### The band gaps of crystals of two elements from calculation

The calculations used G0W0@PBE as implemented in VASP 6.6.1. They were carried out for 13 crystals of two elements. The table gives the resulting band gaps. Each crystal structure was first relaxed with LDA. The present values were calculated afterwards. The mean atomic mass is not a result of the calculations. It follows from the formula.

| crystal | structure | mean atomic mass (u) | band gap (eV) |
|---|---|---|---|
| CO2 | P6_422 | 14.67 | 9.5 |
| SiO2 | P4_2/mnm | 20.03 | 8.6 |
| CaF2 | fluorite | 26.02 | 10.9 |
| AlP | wurtzite | 28.98 | 2.8 |
| K2S | antifluorite | 36.75 | 4.2 |
| KCl | CsCl type | 37.27 | 8.2 |
| ZnO | P4_2/mnm | 40.69 | 2.0 |
| SnO2 | I4_1/amd | 50.24 | 3.5 |
| SnO2 | P3_221 | 50.24 | 2.8 |
| SrO | rock salt | 51.81 | 4.9 |
| SnF2 | fluorite | 52.24 | 4.8 |
| CdTe | wurtzite | 120.00 | 1.6 |
| BaTe | rock salt | 132.47 | 2.5 |

Crystals with a higher mean atomic mass mostly have a smaller band gap. SrO and AlP go against this tendency. SrO has the higher mean atomic mass, 51.81 u against 28.98 u. Yet its band gap is larger, 4.9 eV against 2.8 eV. SnF2 and ZnO likewise contradict the tendency. Of the two, SnF2 has the higher mean atomic mass (52.24 u versus 40.69 u). The band gap of SnF2 (4.8 eV) is still larger than that of ZnO (2.0 eV).